### Films with (110) faces, calculated work function, density of states near the Fermi level and mean nearest-neighbour distance

VASP 6.6.1 calculations with PBEsol gave the work function, density of states near the Fermi level and mean nearest-neighbour distance of the 13 films with (110) faces set out in the table.

\begin{tabular}{lrrrrr}
\hline
crystal & crystal structure & film & work function (eV) & DOS within 0.2 eV of the Fermi level (states/eV per atom) & mean nearest-neighbour distance (Å) \\
\hline
NaBi(110) & P4/mmm & 9.6 Å & 3.145 & 0.430 & 3.25 \\
LiPb(110) & CsCl type & 12.4 Å & 3.732 & 0.340 & 3.03 \\
YSb(110) & rock salt & 6.5 Å & 3.954 & 0.458 & 3.01 \\
LiZr4CuPt2(110) & – & 9 Å, Li at the surface & 3.864 & 1.245 & 2.82 \\
Ta3Al2In(110) & – & 12 Å, In at the surface & 4.108 & 0.520 & 2.80 \\
Al(110) & fcc & 9.9 Å & 4.010 & 0.514 & 2.78 \\
TiAl(110) & P4/mmm & 7.9 Å & 4.125 & 1.073 & 2.76 \\
AlPt(110) & P2\_13 & 6.9 Å & 4.617 & 0.460 & 2.50 \\
NiMo(110) & P4/mmm & 7.4 Å & 4.400 & 1.062 & 2.50 \\
AlNi(110) & CsCl type & 22.3 Å & 4.848 & 0.440 & 2.46 \\
NiCu(110) & P4/mmm & 5.2 Å & 4.976 & 1.743 & 2.44 \\
VFe(110) & CsCl type & 16.1 Å & 4.557 & 1.189 & 2.41 \\
CoNi2Si6(110) & Immm & 12.3 Å & 4.939 & 0.198 & 2.29 \\
\hline
\end{tabular}

The work function is largest for NiCu(110) (4.976 eV) and smallest for NaBi(110) (3.145 eV). Taken across the table, the crystals with the larger mean nearest-neighbour distance mostly show the smaller work function.

It does not hold for AlNi(110) against VFe(110): mean nearest-neighbour distance 2.46 Å against 2.41 Å, but work function 4.848 eV against 4.557 eV, so the work function of AlNi(110) is larger. Splitting the table, the 4 crystals that contain nickel average 4.791 eV in work function, and the rest average 4.012 eV.